Crystals that contain aluminium: minimum optical phonon frequency and formation energy

The following table holds calculated minimum optical phonon frequency and formation energy for 19 crystals that contain aluminium. We run all calculations with PET-OMat-S in UPET 0.3.1.

```
crystal,min. optical phonon at Γ (cm⁻¹),formation energy (eV/atom)
AlGaInSb3 (Imm2),43.3,-0.12
CrAl2B2 (Imm2),130.8,0.09
AlMo2Si2N5 (R3m),-77.1,-0.49
HfAlB4 (Pmmm),134.2,-0.45
AlGaCu (R-3m),60.9,-0.14
Al4SbAsP2 (Pmm2),71.8,-0.43
Al3Pd2 (P-3m1),136.9,-0.78
KSrAl7Ge (P4mm),31.8,-0.13
AlGa6SbAs6 (Cm),56.0,-0.30
AlGaInAs3 (Pmm2),41.4,-0.33
Zr2ZnAl2Ni (C2/m),91.6,-0.44
NbAl2Co (P4/mmm),123.4,-0.31
AlNi2Cu (Pmm2),136.4,-0.27
Al4Cu (Ccce),64.6,0.01
Al5NiCu2 (Pmm2),69.2,-0.18
Al7As5P2 (R3m),42.2,-0.52
Sc2AlIn2N5 (I4mm),-190.3,-0.83
Al2GaAsN4 (I-42m),133.1,-0.48
Y2AlAg5 (R-3m),34.3,-0.28
```

Of all crystals in the table, CrAl2B2 has the highest formation energy (0.09 eV/atom) and Sc2AlIn2N5 the lowest (-0.83 eV/atom). We find no clear link between formation energy and minimum optical phonon frequency in these data. A mean formation energy of -0.60 eV/atom holds for the 3 crystals that contain nitrogen, against -0.29 eV/atom for the remaining ones.

We list imaginary phonon frequencies as negative numbers here. Any negative entry shows that the structure is unstable in this form.